This exercise uses 11 crystals of space group Pmmm. Their maximum atomic spin moment and density of states near the Fermi level come from calculations with TPSS in VASP. The atomic positions and cells had already been relaxed with PBEsol. The mean atomic mass does not come from the calculations. It is found from the formula alone.

| crystal | max. spin moment of an atom (μB) | DOS within 0.2 eV of the Fermi level (states/eV per atom) | mean atomic mass (u) |
|---|---|---|---|
| FeCoNiPt | 2.89 | 0.57 | 92 |
| Fe2CoPt | 2.69 | 0.99 | 91 |
| MnFe2Ni2Pt3 | 3.33 | 0.76 | 109 |
| Fe2Ni2CuPt3 | 3.08 | 0.80 | 110 |
| Fe2Ni2Pt3Ir | 3.12 | 0.74 | 126 |
| Fe2CoNi | 2.55 | 0.93 | 57 |
| Fe2Ni2PdPt3 | 3.17 | 0.81 | 115 |
| MnFePdPt | 3.60 | 1.03 | 103 |
| MnNiPdPt | 3.61 | 0.79 | 104 |
| Ni3Pd | 0.72 | 1.48 | 71 |
| FeCoNiPd | 2.89 | 0.53 | 70 |

The maximum atomic spin moment ranges from 0.72 μB for Ni3Pd to 3.61 μB for MnNiPdPt. Crystals with a larger maximum atomic spin moment mostly have a higher mean atomic mass as well. MnNiPdPt has a larger maximum atomic spin moment than Fe2Ni2Pt3Ir (3.61 μB against 3.12 μB). Yet its mean atomic mass is lower: 104 u against 126 u. On average, the maximum atomic spin moment is 3.19 μB for the crystals that contain platinum, of which there are 8. It is 2.05 μB for the rest.